**Table of minimum direct gap and effective electron mass for crystals that contain aluminium**

Below are 7 crystals that contain aluminium with their minimum direct gap and effective electron mass. All values are calculated, with LDA in Quantum ESPRESSO. I had relaxed the crystal structures with PBE+D3(BJ) before these calculations.

| crystal | structure | minimum direct gap (eV) | electron mass (mₑ) |
|---|---|---|---|
| Al2PN | P-6m2 | 0.6 | 0.1 |
| AlInO3 | R3m | 0.6 | 0.2 |
| Al4TeSe2S | R3m | 1.1 | 0.4 |
| AlGaO3 | R3m | 1.9 | 0.3 |
| Al4Se3S | P3m1 | 2.0 | 0.5 |
| MgAl2Se2S2 | R-3m | 2.1 | 0.2 |
| ScAlO3 | R3m | 3.0 | 0.7 |

The effective electron mass ranges from 0.1 mₑ for Al2PN to 0.7 mₑ for ScAlO3. Where the minimum direct gap is larger, the effective electron mass tends to be larger too. The tendency does not hold for MgAl2Se2S2 and Al4TeSe2S. The minimum direct gap of MgAl2Se2S2 is larger (2.1 eV against 1.1 eV), but its effective electron mass (0.2 mₑ) is smaller than that of Al4TeSe2S (0.4 mₑ).